Below are the estimated Vickers hardness, formation energy, bulk modulus and Poisson's ratio of 6 crystals that contain boron. These were computed, not measured. We used PBEsol as run in VASP 6.6.1.

```
crystal,structure,estimated Vickers hardness (GPa),formation energy (eV/atom),bulk modulus (GPa),Poisson's ratio
BN,wurtzite,58.82,-1.3716,387.0,0.123
AlGaB2N4,Cm,24.84,-0.8836,260.0,0.239
B6SbP5,P31m,21.98,-0.2501,156.8,0.146
GaB2As3,P3m1,11.03,0.0704,103.6,0.214
Al3BAs4,P-43m,7.33,-0.2001,83.0,0.255
In2BAsP2,P3m1,3.68,0.1564,72.2,0.348
```

Of all the crystals, In2BAsP2 reached the highest formation energy: 0.1564 eV/atom. BN had the lowest formation energy: −1.3716 eV/atom. A higher bulk modulus generally went with a lower formation energy. This was a tendency, not a strict rule. GaB2As3 went against this. Its bulk modulus was higher than that of Al3BAs4 (103.6 GPa against 83.0 GPa). Yet its formation energy was higher: 0.0704 eV/atom against −0.2001 eV/atom. The mean formation energy was 0.0089 eV/atom for the 3 crystals that contain arsenic. It was −0.8351 eV/atom for all other crystals.